## Crystals that contain gallium: elastic constant C33 and formation energy

This table gathers calculated elastic constant C33 and formation energy for 13 crystals that contain gallium. The calculations were done in MACE with MACE-MPA-0.

| crystal | structure | C33 (GPa) | formation energy (eV/atom) |
|---|---|---|---|
| Ga2SiSe | I-42d | 72.18 | −0.210 |
| Sc2AlGaSe6 | R3 | 75.92 | −1.146 |
| Al2GaIn3As6 | P-4m2 | 82.01 | −0.323 |
| Sc2GaCo | P4/mmm | 118.85 | −0.503 |
| Al6GaBAs8 | P3m1 | 156.53 | −0.315 |
| Al7GaAu4 | R3m | 169.39 | −0.405 |
| YAlGaBiO6 | R3 | 172.39 | −2.519 |
| Ga4C3 | R-3m | 197.90 | 0.535 |
| GaIn2N3 | P3m1 | 243.03 | −0.096 |
| ScAl2GaN4 | P-42m | 260.91 | −1.195 |
| ScGaN2 | P4/mmm | 296.41 | −0.923 |
| AlGa4InN6 | P3m1 | 333.42 | −0.550 |
| V3Ga2Fe3C2 | P-4m2 | 351.93 | −0.199 |

Ga4C3 has the highest formation energy here, 0.535 eV/atom, while YAlGaBiO6 has the lowest formation energy, −2.519 eV/atom. We see no clear link between the elastic constant C33 and the formation energy among these crystals. The mean formation energy is −0.922 eV/atom for the 7 crystals that contain aluminium and −0.233 eV/atom for those that do not.